The table lists the maximum atomic spin moment, formation energy, band gap on the k-point mesh and lattice parameter a of 12 crystals of space group P2_13, which we calculate with PBE+U in VASP 6.6.1. Gaps under 0.1 eV are given as zero.

```
crystal   max. spin moment of an atom (μB)  formation energy (eV/atom)  gap on the k-point mesh (eV)  a (Å)
TlFeSiO4                               4.3                      -2.215                           3.1  7.984
KCrGeO4                                2.9                      -2.030                           1.9  8.087
NaFeGeO4                               4.2                      -1.955                           3.4  7.790
RbK2VO3                                0.0                      -1.874                           1.7  8.770
Cs2KCrO3                               2.9                      -1.703                           1.3  9.049
Cs3CrO3                                2.9                      -1.700                           1.1  9.339
Rb3CrO3                                2.8                      -1.694                           1.1  8.900
CoAgF4                                 3.1                      -1.596                           0.6  7.231
EuRhP                                  6.7                      -1.056                           0.0  6.320
EuPdSi                                 6.7                      -0.764                           0.0  6.513
EuRhGe                                 6.7                      -0.641                           0.0  6.592
EuZnAs                                 6.8                      -0.619                           0.0  6.756
```

Crystals with a larger maximum atomic spin moment mostly have a smaller lattice parameter a. A case that does not fit is the comparison of Cs3CrO3 (maximum atomic spin moment 2.9 μB, lattice parameter a 9.339 Å) with RbK2VO3 (maximum atomic spin moment 0.0 μB, lattice parameter an 8.770 Å), where the larger maximum atomic spin moment is accompanied by a larger lattice parameter a. Grouping the 4 crystals that contain europium gives a mean maximum atomic spin moment of 6.7 μB. Outside this group the mean is 2.9 μB.

These results say nothing about whether all the crystals can be made. Some of them have never left the page.